Table of ionisation energy and electron affinity for films with (110) faces

For 13 films with (110) faces, the table gives the ionisation energy and electron affinity as calculated with PBE using CP2K 2026.2. The crystal structures were relaxed with PBEsol beforehand.

\begin{tabular}{lrrrr}
\hline
crystal & crystal structure & film & ionisation energy (eV) & electron affinity (eV) \\
\hline
LiF(110) & rock salt & 21.3 Å & 7.32 & 0.974 \\
K3Sb(110) & Fm-3m & 5.9 Å & 2.23 & 2.028 \\
Y2Si2O7(110) & C2/m & 5.4 Å & 6.11 & 2.320 \\
ZrO2(110) & I4\_1/amd & 5.7 Å & 6.78 & 2.801 \\
ZnS(110) & zinc blende & 5.7 Å & 5.98 & 3.581 \\
YSc4N5(110) & I4/m & 20.4 Å & 3.87 & 3.702 \\
InBi(110) & zinc blende & 9.5 Å & 4.09 & 3.826 \\
AlSb(110) & zinc blende & 13.1 Å & 4.93 & 4.280 \\
AlN(110) & rock salt & 4.3 Å & 4.38 & 4.358 \\
InSb(110) & zinc blende & 6.9 Å & 4.53 & 4.395 \\
Ga5B2N7(110) & – & 11 Å, B at the surface & 6.20 & 4.877 \\
GaAlP2(110) & I-42d & 5.8 Å & 5.57 & 5.102 \\
PdPtS2(110) & Pmm2 & 15.1 Å & 5.30 & 5.194 \\
\hline
\end{tabular}

At 5.194 eV, the electron affinity of PdPtS2(110) is the largest in the table. That of LiF(110), at 0.974 eV, is the smallest. Sorting the table by ionisation energy leaves the electron affinity without a clear pattern. A mean electron affinity of 4.580 eV holds for the 3 crystals that contain aluminium, and one of 3.370 eV for the others.